Calculations with PBE in Quantum ESPRESSO gave density and volume per atom for 9 crystals of three elements. The table collects the results. The column of mean atomic mass needs no calculation. The formula fixes it.

```
crystal,density (g/cm³),mean atomic mass (u),volume per atom (Å³)
Hg3Te2Se (P3m1),7.4,156.0,34.9
Cs2GeCl6 (Fm-3m),3.1,61.2,33.0
Y3GaC (Pm-3m),5.0,69.7,23.0
LiIn2Rh (Heusler),8.1,84.9,17.3
NbGaC2 (P3m1),5.6,46.7,13.8
NbNi6Mo (Pmm2),9.3,67.6,12.1
AlInO3 (P6_3/mmc),5.6,38.0,11.2
Hf3Ru2N5 (Immm),12.0,80.8,11.1
Ta2CN (C2/m),14.6,97.0,11.0
```

The table shows a tendency. As the density grows, the volume per atom mostly falls. The tendency fails for LiIn2Rh and AlInO3. The density is 8.1 g/cm³ for LiIn2Rh and 5.6 g/cm³ for AlInO3. The volume per atom is 17.3 Å³ for LiIn2Rh and 11.2 Å³ for AlInO3, so that of LiIn2Rh is larger. LiIn2Rh gives each atom more room than AlInO3 does. Its density is nevertheless higher. Heavier atoms account for this, with 84.9 u for LiIn2Rh and 38.0 u for AlInO3. Mass per atom divided by volume per atom gives the density. The volume per atom ranges from 11.0 Å³ for Ta2CN to 34.9 Å³ for Hg3Te2Se.